In the table that follows, 17 crystals that contain sulfur are listed together with their minimum direct gaps, as calculated with BLYP in Quantum ESPRESSO. The crystal structures had been relaxed beforehand with PBEsol. The column of mean atomic masses is derived from the formulae and does not depend on the calculations.

```
crystal	mean atomic mass (u)	minimum direct gap (eV)
KLiH2S2 (P-4m2)	19	3.21
ZnSO4 (F-43m)	27	4.50
MgS (P6_3mc)	28	3.61
LiZnPS4 (I-4)	33	3.05
Mg4TeSeS2 (P3m1)	46	1.57
ZrSO (P-4m2)	46	1.52
Zr2SN2 (P6_3/mmc)	49	1.74
ZnS (wurtzite)	49	2.22
ZnS (P6_3mc)	49	2.24
Rb2Ni3S4 (Fmmm)	53	1.02
Mn2SeS (R-3m)	55	0.58
Ag5PS4Cl2 (Amm2)	64	1.72
Cd2SeS (P-4m2)	84	0.76
Rb2PtS2 (Immm)	86	1.92
Pb4SeS3 (Pm-3m)	125	0.35
Pb3SeS2 (P-3m1)	127	0.41
Pb2TeS (R3m)	144	1.30
```

The minimum direct gap tends to be smaller where the mean atomic mass is higher. An exception is provided by Rb2PtS2 and ZrSO. The mean atomic mass is higher for Rb2PtS2, at 86 u compared with 46 u, yet the minimum direct gap of Rb2PtS2 is larger, at 1.92 eV compared with 1.52 eV. Pb2TeS and Mn2SeS constitute a further case in which the tendency is not obeyed. Despite the higher mean atomic mass of Pb2TeS (144 u, as against 55 u), the minimum direct gap calculated for Pb2TeS, 1.30 eV, is larger than the 0.58 eV of Mn2SeS.